# Surface energy and minimum direct gap of films with (001) faces

This memo covers 10 films with (001) faces. Their surface energy and minimum direct gap come from PBEsol calculations run in FLEUR MaX-R8.1 and are given in the table that follows.

```
crystal      crystal structure    film  surface energy (J/m²)  minimum direct gap (eV)
KF(001)              rock salt   5.3 Å                  0.188                    5.459
RbCl(001)            rock salt  16.3 Å                  0.116                    4.840
CsBr(001)            rock salt   3.6 Å                  0.102                    4.363
NaH(001)             rock salt  21.6 Å                  0.235                    4.030
MgO(001)             rock salt  10.5 Å                  1.014                    3.737
CaO(001)             rock salt  14.3 Å                  0.731                    3.328
ZnO(001)             rock salt  17.1 Å                  0.770                    2.218
InI(001)                  Cmcm   7.0 Å                  0.197                    1.760
PbS(001)             rock salt   8.8 Å                  0.306                    0.876
ScInN2(001)           I4_1/amd   9.1 Å                  1.093                    0.839
```

In most rows, a higher surface energy is paired with a smaller minimum direct gap. Treat this as a tendency, not a rule. MgO(001) and InI(001) go against this tendency. The surface energy of MgO(001) (1.014 J/m²) is higher than that of InI(001) (0.197 J/m²), yet its minimum direct gap (3.737 eV) is larger than the minimum direct gap of InI(001) (1.760 eV). The highest surface energy in the table belongs to ScInN2(001), and the lowest surface energy belongs to CsBr(001). The mean surface energy is 0.838 J/m² among the 3 crystals that contain oxygen and 0.320 J/m² among those that do not.